The outward shift of the neighbours and maximum shift of a host atom of 13 point defects in crystals that contain tantalum were computed in SevenNet at the SevenNet-0 level and are listed here.

| crystal | crystal structure | defect | mean outward shift of neighbours (Å) | max. shift of a host atom (Å) |
|---|---|---|---|---|
| Y2TaNbO8 | C2 | Nb-on-Y antisite (site 1 of 2), cell of 24 atoms | -0.057 | 0.11 |
| TaNb3P4 | Pmm2 | Ta vacancy, cell of 31 atoms | -0.043 | 0.05 |
| TaGaCd2P4 | Pmm2 | Ta-on-Ga antisite, cell of 32 atoms | -0.039 | 0.08 |
| TaNb2BiO10 | Amm2 | Ta-on-Nb antisite (site 2 of 2), cell of 28 atoms | -0.012 | 0.03 |
| TaNbC2 | Pmm2 | Nb-on-Ta antisite, cell of 32 atoms | 0.015 | 0.02 |
| TaNbC | P2/m | Ta vacancy, cell of 23 atoms | 0.066 | 0.08 |
| Ta2O5 | Cmmm | O vacancy (site 1 of 3), cell of 27 atoms | 0.069 | 0.20 |
| Hf2TaNbC4 | P2/m | Ta vacancy, cell of 31 atoms | 0.072 | 0.09 |
| HfTa2Nb2C5 | Cm | C vacancy (site 5 of 5), cell of 29 atoms | 0.084 | 0.12 |
| Li2TaNbO6 | R3 | Li-on-Nb antisite, cell of 40 atoms | 0.090 | 0.25 |
| TaNbVN3 | P-6 | V vacancy, cell of 35 atoms | 0.093 | 0.12 |
| MgTa2O6 | Pmn2_1 | Mg vacancy, cell of 35 atoms | 0.163 | 0.22 |
| TaNbB2O8 | I-4m2 | Ta-on-B antisite (site 2 of 2), cell of 48 atoms | 0.321 | 0.32 |

Where the maximum shift of a host atom is larger, the outward shift of the neighbours is usually larger too. Compare the Nb-on-Y antisite in Y2TaNbO8 with the Nb-on-Ta antisite in TaNbC2: the maximum shift of a host atom is 0.11 Å against 0.02 Å, while the outward shift of the neighbours is -0.057 Å against 0.015 Å, so the Nb-on-Y antisite in Y2TaNbO8 has the smaller outward shift of the neighbours despite the larger maximum shift of a host atom.